Calculated with PET-MAD-S 1.6 in UPET, the transverse speed of sound and bulk modulus of 10 crystals that contain indium are summarized in the following table. The column of mean atomic masses follows from the composition alone and required no calculation.

| crystal | structure | mean atomic mass (u) | transverse speed of sound (km/s) | bulk modulus (GPa) |
|---|---|---|---|---|
| In4TeS3 | P2_1 | 85.38 | 1.82 | 26.35 |
| AgInTe2 | P4/mmm | 119.47 | 1.84 | 49.96 |
| Ga2In2SbAs3 | Pm | 89.45 | 2.30 | 54.13 |
| GaIn3Sb2P2 | Fmm2 | 89.96 | 2.28 | 54.23 |
| Al3In2Sb2As3 | Cm | 77.89 | 2.46 | 55.64 |
| In4SbP3 | P-43m | 84.25 | 2.30 | 58.51 |
| Ga2In2SbAsP2 | Cm | 78.46 | 2.53 | 59.99 |
| GaIn4BAs3P3 | Cm | 71.46 | 2.68 | 68.89 |
| Sc2InN3 | I4/mmm | 41.13 | 4.76 | 188.86 |
| InWO3 | cubic perovskite | 69.33 | 3.26 | 223.24 |

- The bulk modulus ranges from 26.35 GPa for In4TeS3 to 223.24 GPa for InWO3.
- With few exceptions, the transverse speed of sound is higher where the bulk modulus is higher.
- For GaIn3Sb2P2 and Ga2In2SbAs3, the trend does not hold: the bulk modulus is 54.23 GPa for GaIn3Sb2P2 and 54.13 GPa for Ga2In2SbAs3, whereas the transverse speed of sound is 2.28 km/s and 2.30 km/s, respectively, so the transverse speed of sound of GaIn3Sb2P2 is lower.

Calculations of this kind do not show whether all of these crystals can be made, and some of them exist only on paper.